Calculations with PBEsol in GPAW 26.7.0 supply the formation energy and density of states near the Fermi level of 7 crystals that contain cadmium, and these values make up the table below. The column of mean atomic masses is derived from the formulas and not from the calculations.

```
crystal     structure  formation energy (eV/atom)  DOS within 0.2 eV of the Fermi level (states/eV per atom)  mean atomic mass (u)
BaMgCd2O4      P4/mmm                       -1.45                                                      0.109                 56.31
CdCoSi2As2        R3m                        0.08                                                      0.557                 62.89
SrCd2As2         R-3m                       -0.43                                                      0.062                 92.46
ScCd2Ru       Heusler                       -0.02                                                      1.123                 92.71
SrCd2SbP         P3m1                       -0.53                                                      0.033                 93.03
Cd3TeSeS         I4mm                       -0.38                                                      0.163                 95.98
Cd3TeSe2       I4/mmm                       -0.38                                                      0.254                103.80
```

A general tendency may be observed here: the higher the density of states near the Fermi level, the higher, as a rule, the formation energy. Consider, as a counterexample, BaMgCd2O4 and SrCd2As2. The density of states near the Fermi level is 0.109 states/eV per atom for BaMgCd2O4 and 0.062 states/eV per atom for SrCd2As2, whereas the formation energy is -1.45 eV/atom and -0.43 eV/atom, so the formation energy of BaMgCd2O4 is lower despite its higher density of states near the Fermi level. The density of states near the Fermi level ranges from 0.033 states/eV per atom for SrCd2SbP to 1.123 states/eV per atom for ScCd2Ru.